# A table of work function and density of states near the Fermi level for films that contain cobalt

The table lists the work function and density of states near the Fermi level of 13 films that contain cobalt, calculated with PBE in CP2K 2026.2. The calculations rest on structures relaxed earlier with PBEsol.

```
crystal         crystal structure                     film  work function (eV)  DOS within 0.2 eV of the Fermi level (states/eV per atom)
TaCo2Si3(111)                   –  12 Å, Ta at the surface                3.54                                                       0.34
AlCoAg(100)                  I4mm                    4.3 Å                3.93                                                       1.45
CoWB(001)                    Pnma                   13.1 Å                4.15                                                       0.57
CoSn(10-10)                P6/mmm                   16.6 Å                4.20                                                       0.71
CoSn2(101)                 I4/mcm                   10.2 Å                4.32                                                       0.75
HfCoNiSi2(100)              I-4m2                    7.4 Å                4.47                                                       0.74
CoNiO2(11-20)                R-3m                    4.2 Å                4.48                                                       0.98
Al2CoNi(001)                 P2_1                   13.7 Å                4.50                                                       0.69
Co2AsP(010)                Pmn2_1                   10.4 Å                4.57                                                       0.70
NbCo3(111)             Cu3Au type                    8.3 Å                4.60                                                       1.54
CoNiSiGe(001)                P2_1                    9.0 Å                4.60                                                       0.66
CoAgSi4(11-20)               R-3m                    3.8 Å                4.80                                                       0.60
AlCo(110)               CsCl type                   10.0 Å                4.96                                                       0.59
```

Knowing the work function of a crystal in this set says little about its density of states near the Fermi level. Co2AsP(010) and NbCo3(111) are almost alike in work function, at 4.57 eV and 4.60 eV, while their values of density of states near the Fermi level, 0.70 states/eV per atom and 1.54 states/eV per atom, are well apart. No crystal in the table exceeds AlCo(110) in work function, at 4.96 eV, and none falls below TaCo2Si3(111), at 3.54 eV.